**Table of density of states near the Fermi level and net spin moment per atom: films with (100) faces**

For 7 films with (100) faces we have calculated the density of states near the Fermi level and net spin moment per atom with PBE, and the runs were done in SIESTA. The results are tabulated below. The geometries used here come from an earlier relaxation with PBEsol.

| crystal | crystal structure | film | DOS within 0.2 eV of the Fermi level (states/eV per atom) | net moment per atom (μB) |
|---|---|---|---|---|
| Mn2SiGe(100) | P2_1 | 13.7 Å | 0.6 | 0.73 |
| CoRu3(100) | Imm2 | 8.0 Å | 1.4 | 0.33 |
| Co3Pd(100) | Imm2 | 3.9 Å | 1.2 | 1.51 |
| FeCo2WP2(100) | Pmn2_1 | 5.4 Å | 0.9 | 0.16 |
| CoNiCu(100) | I4mm | 6.2 Å | 1.1 | 0.80 |
| CaRuO3(100) | Pnma | 8.3 Å | 0.5 | 0.34 |
| CaMnBi2(100) | P4/nmm | 6.8 Å | 0.7 | 0.62 |

No obvious pattern links the density of states near the Fermi level of these crystals to their net spin moment per atom. Of the crystals listed, CoRu3(100) has the highest density of states near the Fermi level, at 1.4 states/eV per atom, whilst CaRuO3(100) has the lowest, at 0.5 states/eV per atom.